# Overview of maximum atomic spin moment and volume per atom in crystals of three elements

The following 16 crystals of three elements were calculated with PBE+U in VASP. The table gives their maximum atomic spin moment and volume per atom. Unlike the other columns, the mean atomic mass follows from the formula alone.

```json
[
  {"crystal": "EuAl2S4 (Cccm)", "max. spin moment of an atom (μB)": 6.7, "mean atomic mass (u)": 47.7, "volume per atom (Å³)": 23.80},
  {"crystal": "Gd2RhAs3 (Pnma)", "max. spin moment of an atom (μB)": 6.9, "mean atomic mass (u)": 107.0, "volume per atom (Å³)": 22.54},
  {"crystal": "Eu3RhB4 (Immm)", "max. spin moment of an atom (μB)": 6.8, "mean atomic mass (u)": 75.3, "volume per atom (Å³)": 19.34},
  {"crystal": "CsVF4 (Pmmn)", "max. spin moment of an atom (μB)": 1.9, "mean atomic mass (u)": 43.3, "volume per atom (Å³)": 17.66},
  {"crystal": "EuPt6B4 (P-3m1)", "max. spin moment of an atom (μB)": 6.7, "mean atomic mass (u)": 124.2, "volume per atom (Å³)": 15.92},
  {"crystal": "Rb3Ni2F7 (I4/mmm)", "max. spin moment of an atom (μB)": 1.8, "mean atomic mass (u)": 42.2, "volume per atom (Å³)": 15.81},
  {"crystal": "Fe3PF12 (I4/mmm)", "max. spin moment of an atom (μB)": 4.4, "mean atomic mass (u)": 26.7, "volume per atom (Å³)": 15.33},
  {"crystal": "Na4Fe3O6 (C2/m)", "max. spin moment of an atom (μB)": 3.7, "mean atomic mass (u)": 27.3, "volume per atom (Å³)": 14.67},
  {"crystal": "Cr2S3O10 (P2_1/m)", "max. spin moment of an atom (μB)": 3.8, "mean atomic mass (u)": 24.0, "volume per atom (Å³)": 14.63},
  {"crystal": "Cs2Cr4O7 (Cm)", "max. spin moment of an atom (μB)": 3.1, "mean atomic mass (u)": 45.1, "volume per atom (Å³)": 14.04},
  {"crystal": "LiVF5 (C2/c)", "max. spin moment of an atom (μB)": 1.0, "mean atomic mass (u)": 21.8, "volume per atom (Å³)": 13.93},
  {"crystal": "GdTi2F11 (Ibam)", "max. spin moment of an atom (μB)": 6.8, "mean atomic mass (u)": 33.0, "volume per atom (Å³)": 13.65},
  {"crystal": "VP3O9 (Cc)", "max. spin moment of an atom (μB)": 1.9, "mean atomic mass (u)": 22.1, "volume per atom (Å³)": 13.14},
  {"crystal": "Gd2CO5 (Cmcm)", "max. spin moment of an atom (μB)": 6.8, "mean atomic mass (u)": 50.8, "volume per atom (Å³)": 13.02},
  {"crystal": "FeCu2F5 (C2/c)", "max. spin moment of an atom (μB)": 3.8, "mean atomic mass (u)": 34.7, "volume per atom (Å³)": 12.67},
  {"crystal": "EuCo4C4 (P4_2/nmc)", "max. spin moment of an atom (μB)": 6.6, "mean atomic mass (u)": 48.4, "volume per atom (Å³)": 9.44}
]
```

As a rule, the maximum atomic spin moment rises as the mean atomic mass rises, although individual crystals deviate. CsVF4 is an exception to this: its mean atomic mass is higher than that of Fe3PF12 (43.3 u against 26.7 u), yet its maximum atomic spin moment is smaller (1.9 μB against 4.4 μB). The comparison of Rb3Ni2F7 with Cr2S3O10 gives another exception. Although Rb3Ni2F7 has a higher mean atomic mass (42.2 u versus 24.0 u), its maximum atomic spin moment is smaller: 1.8 μB against 3.8 μB for Cr2S3O10. Averaged over the 3 crystals that contain vanadium, the maximum atomic spin moment is 1.6 μB. For the rest of the table the mean is 5.2 μB. Gd2RhAs3 shows the largest maximum atomic spin moment in the table (6.9 μB). The smallest maximum atomic spin moment belongs to LiVF5 (1.0 μB).